We start with 14 crystals of space group Pm-3m. Their longitudinal speed of sound, elastic constant C12 and elastic constant C11 were calculated with PET-OMat-S in UPET, and the table shows the results.

| crystal | longitudinal speed of sound (km/s) | C12 (GPa) | C11 (GPa) |
|---|---|---|---|
| La3ScBr3 | 3.5 | 16.6 | 70 |
| Cd3PbSe4 | 3.6 | 29.2 | 102 |
| HgIr3N | 4.0 | 203.2 | 293 |
| MnIr3N | 4.5 | 164.3 | 343 |
| Nb15In | 4.7 | 129.9 | 219 |
| YSc3N | 5.1 | 62.5 | 86 |
| Hf3SiN4 | 5.6 | 98.9 | 463 |
| Ni3AgC | 5.6 | 127.9 | 317 |
| TlMo3N | 5.6 | 130.9 | 404 |
| Sc3TlC | 5.7 | 39.9 | 202 |
| Hf4CN3 | 5.9 | 113.8 | 531 |
| EuB6 | 7.2 | 14.6 | 411 |
| Zr3TiN4 | 7.8 | 118.0 | 484 |
| TiCr3N4 | 8.3 | 121.5 | 515 |

Crystals with a higher elastic constant C11 tend to have a higher longitudinal speed of sound as well, although the trend is not strict. One exception is worth pointing out: MnIr3N has a higher elastic constant C11 than Sc3TlC (343 GPa against 202 GPa), but its longitudinal speed of sound is lower, 4.5 km/s compared with 5.7 km/s. Of all the crystals in the table, TiCr3N4 has the highest longitudinal speed of sound, at 8.3 km/s, and La3ScBr3 the lowest longitudinal speed of sound, at 3.5 km/s.